**Crystals of space group I4_1/a that contain oxygen: lattice parameter c, density and formation energy**

This brief covers 7 crystals of space group I4_1/a that contain oxygen. The lattice parameter c, density and formation energy in the table come from my LDA calculations in SIESTA. Mean atomic masses come from the chemical formulas and are not part of the computed results.

| crystal | c (Å) | density (g/cm³) | formation energy (eV/atom) | mean atomic mass (u) |
|---|---|---|---|---|
| TiNbO4 | 10.01 | 5.721 | -3.21 | 34.1 |
| SrMoO4 | 11.73 | 4.939 | -2.92 | 41.3 |
| Cu2PdO4 | 9.92 | 7.186 | -0.79 | 42.5 |
| CdCu2O4 | 9.32 | 7.001 | -0.95 | 43.4 |
| CaWO4 | 11.00 | 6.555 | -3.16 | 48.0 |
| Cu2PtO4 | 10.17 | 9.054 | -0.78 | 55.2 |
| MoPbO4 | 11.74 | 7.156 | -2.14 | 61.2 |

Where the formation energy is higher, the density is usually higher too. Compare SrMoO4 with TiNbO4: SrMoO4 has the higher formation energy (-2.92 eV/atom versus -3.21 eV/atom), but a density (4.939 g/cm³) that is lower than that of TiNbO4 (5.721 g/cm³).